## Calculated density of states near the Fermi level and work function of films with (111) faces

For 15 films with (111) faces I computed the density of states near the Fermi level and work function with r2SCAN. The calculations were carried out in GPAW 26.7.0, and the table summarizes the results. For the geometries, I used structures relaxed beforehand with a different method, PBE.

| crystal | crystal structure | film | DOS within 0.2 eV of the Fermi level (states/eV per atom) | work function (eV) |
|---|---|---|---|---|
| Ag(111) | fcc | 21.5 Å | 0.28 | 4.37 |
| Be2B(111) | – | 11 Å, Be at the surface | 0.29 | 4.50 |
| Au(111) | fcc | 7.2 Å | 0.30 | 5.23 |
| Cu(111) | fcc | 16.8 Å | 0.31 | 4.79 |
| NiSi2(111) | fluorite | 15.7 Å | 0.31 | 4.71 |
| AlAg(111) | – | 10 Å, Al at the surface | 0.36 | 4.26 |
| Cu3Pd2(111) | – | 10 Å, Pd at the surface | 0.38 | 5.17 |
| GaInAu(111) | – | 7 Å, In at the surface | 0.40 | 3.96 |
| GaAuGe(111) | – | 7 Å, Ge at the surface | 0.45 | 4.63 |
| CoSi2(111) | fluorite | 18.6 Å | 0.47 | 5.24 |
| TiH2(111) | – | 8 Å, H at the surface | 0.64 | 4.09 |
| NbZn3(111) | Cu3Au type | 4.5 Å | 0.81 | 4.30 |
| Mo(111) | bcc | 7.3 Å | 0.92 | 4.08 |
| Zr3Al(111) | – | 8 Å, Al at the surface | 1.69 | 4.06 |
| Pd(111) | fcc | 18.2 Å | 2.11 | 5.21 |

I find the highest density of states near the Fermi level for Pd(111) (2.11 states/eV per atom) and the lowest density of states near the Fermi level for Ag(111) (0.28 states/eV per atom). In this table I find no clear relation between the work function and the density of states near the Fermi level. Although the work function is almost equal for Au(111) (5.23 eV) and Pd(111) (5.21 eV), the density of states near the Fermi level is 0.30 states/eV per atom for the former and 2.11 states/eV per atom for the latter.